**Crystals that contain oxygen: computed birefringence, refractive index, volume per atom and static permittivity**

Here are 9 crystals that contain oxygen. For each one we give the birefringence, refractive index, volume per atom and static permittivity, calculated with PBEsol in the unnamed plane-wave code.

| crystal | structure | birefringence, extraordinary less ordinary index | long-wavelength refractive index | volume per atom (Å³) | static relative permittivity |
|---|---|---|---|---|---|
| TaBO4 | I4_1/amd | -0.0044 | 2.27 | 8.83 | 14 |
| LaCuO2 | R-3m | -0.1146 | 2.23 | 17.68 | 13 |
| SiO2 | Pa-3 | 0.0000 | 2.02 | 7.35 | 15 |
| LaNbO4 | I4_1/a | -0.0503 | 2.18 | 13.82 | 18 |
| AcClO | P4/nmm | -0.0309 | 2.04 | 20.78 | 14 |
| SiO2 | P6_222 | 0.0065 | 1.54 | 13.80 | 5 |
| Ga2O3 | R-3c | -0.0312 | 2.11 | 9.71 | 15 |
| BaO | rock salt | 0.0000 | 2.07 | 20.68 | 110 |
| NaTi2BiO6 | R3 | -0.2160 | 2.58 | 11.62 | 74 |

The largest volume per atom belongs to AcClO (20.78 Å³). The smallest volume per atom belongs to SiO2 (Pa-3) (7.35 Å³). In this table, the birefringence and the volume per atom show no clear relation. The birefringence of AcClO is -0.0309, that of Ga2O3 is -0.0312. These are close. Yet the volume per atom is 20.78 Å³ for AcClO and 9.71 Å³ for Ga2O3.